## Table: density of states near the Fermi level and surface energy of films that contain nickel

The table below gives the density of states near the Fermi level and surface energy of 9 films that contain nickel, all calculated with PBEsol in Quantum ESPRESSO.

```
crystal,crystal structure,film,DOS within 0.2 eV of the Fermi level (states/eV per atom),surface energy (J/m²)
NiTeSe(11-20),P3m1,5.5 Å,0.7,0.8
Ni3Sn2Sb2(001),C2/m,5.1 Å,0.6,0.8
Al6Ni(11-20),R-3m,4.2 Å,0.6,1.3
NiIrSi2(110),Pmm2,4.5 Å,0.6,1.4
CoNiO2(11-20),R-3m,8.3 Å,0.7,1.5
Ti2Ni(111),antifluorite,10.0 Å,1.7,1.6
Ni2SiGe(010),P2_1/m,5.0 Å,0.5,1.9
NiPd(11-20),WC type,8.0 Å,1.6,2.0
Ni2Pd3PtSi3(010),Amm2,21.1 Å,0.3,2.1
```

The density of states near the Fermi level ranges from 0.3 states/eV per atom for Ni2Pd3PtSi3(010) up to 1.7 states/eV per atom for Ti2Ni(111). Comparing density of states near the Fermi level with surface energy across these crystals, I find no recognisable pattern. Split the table into the 3 crystals that contain silicon and the rest, and the mean density of states near the Fermi level is 0.5 states/eV per atom in the first group and 1.0 states/eV per atom in the second.